Crystals of space group P2/m that contain sulfur and their lattice parameter b, lattice parameter c and volume per atom

For 7 crystals of space group P2/m that contain sulfur, this entry gives lattice parameter b, lattice parameter c and volume per atom as obtained from r2SCAN+D3(BJ)-ATM calculations in the unnamed plane-wave code.

```
crystal    b (Å)  c (Å)  volume per atom (Å³)
ZrPtS4      3.62  5.940                  20.9
ZrPtSe2S2   3.69  6.054                  22.6
HfPtSe2S2   3.67  6.082                  22.6
ZrHfS4      3.66  6.329                  22.7
NbSnS4      3.54  6.441                  22.0
TaSnS4      3.53  6.473                  22.2
SnSeS       3.75  6.477                  25.0
```

The lattice parameter b ranges from 3.53 Å for TaSnS4 to 3.75 Å for SnSeS. Crystals with a larger volume per atom tend to have a larger lattice parameter b as well. Against the trend, TaSnS4 combines a larger volume per atom than ZrPtS4 (22.2 Å³ versus 20.9 Å³) with a smaller lattice parameter b (3.53 Å versus 3.62 Å).